## Elastic constant C33 and Poisson's ratio for a set of crystals that contain zirconium

For 17 crystals that contain zirconium, the elastic constant C33 and Poisson's ratio given here were calculated with PET-OMat-S, using UPET 0.3.1.

```
crystal	structure	C33 (GPa)	Poisson's ratio
ZrGe5Pb4	I-4	45	0.436
ZrMnInAu	P4mm	129	0.406
ZrHfO4	I-4m2	226	0.369
Zr2FeCu3	R-3m	197	0.344
ZrSi5N8	I-4	270	0.339
ZrHfNi6	P-6m2	309	0.318
KLiZrN2	P-4m2	74	0.314
ZrTiNbN3	I4mm	418	0.303
ZrHfNbN3	P3m1	364	0.295
ZrHfRuN3	P3m1	313	0.278
Zr2VN3	P-3m1	380	0.275
ZrCo6SiGe5	P6mm	426	0.263
Zr2Hf2TiN5	R-3m	401	0.254
ZrN	NiAs type	468	0.249
ZrSi2N3	P-3m1	459	0.243
ZrTa4N5	P-6m2	704	0.235
ZrTaAlC	P6_3mc	274	0.224
```

Taken as a whole, the data suggest that a higher Poisson's ratio is usually accompanied by a lower elastic constant C33. One departure from this pattern concerns ZrTiNbN3 and ZrTaAlC. The Poisson's ratio of ZrTiNbN3 is higher (0.303 against 0.224), while its elastic constant C33 is higher (418 GPa against 274 GPa). At the upper end of the Poisson's ratio values stands ZrGe5Pb4, with 0.436. At the lower end stands ZrTaAlC, with 0.224. The 10 crystals that contain nitrogen have a mean Poisson's ratio of 0.279, against 0.337 for the remaining entries.